We run MACE-MPA-0 calculations in MACE on 9 crystals that contain aluminium and collect their volume per atom, elastic constant C13 and elastic constant C44 in the table below. We don't compute the mean atomic mass. It follows directly from the chemical formula.

```
crystal,volume per atom (Å³),C13 (GPa),C44 (GPa),mean atomic mass (u)
Al2GaB3P6 (P3m1),15.9,51.4,37.7,28.50
Al2Tl2CoAu (R-3m),21.5,28.6,17.9,119.77
AlInBiP (R3m),29.5,37.0,16.7,95.44
AlCo6Cu (P4/mmm),11.3,149.0,108.9,55.52
AlNiCu (I4mm),12.1,128.9,101.8,49.74
Al2Ni7Sn2 (P-6m2),13.6,65.8,22.7,63.84
La2LuAlO6 (R3),14.0,83.9,52.0,57.58
Zr2TaAlW4 (P4/mmm),17.6,160.3,50.6,140.72
YAl2BO6 (R32),9.7,54.3,2.6,24.97
```

- AlCo6Cu has the highest elastic constant C44 in the table, 108.9 GPa, and YAl2BO6 has the lowest, 2.6 GPa.
- If we compare any two crystals, the one with the higher elastic constant C44 most often has the higher elastic constant C13 as well.
- Not every pair follows it. Al2Tl2CoAu has an elastic constant C44 of 17.9 GPa and YAl2BO6 one of 2.6 GPa, but the elastic constant C13 of Al2Tl2CoAu is 28.6 GPa, which is lower than the 54.3 GPa of YAl2BO6.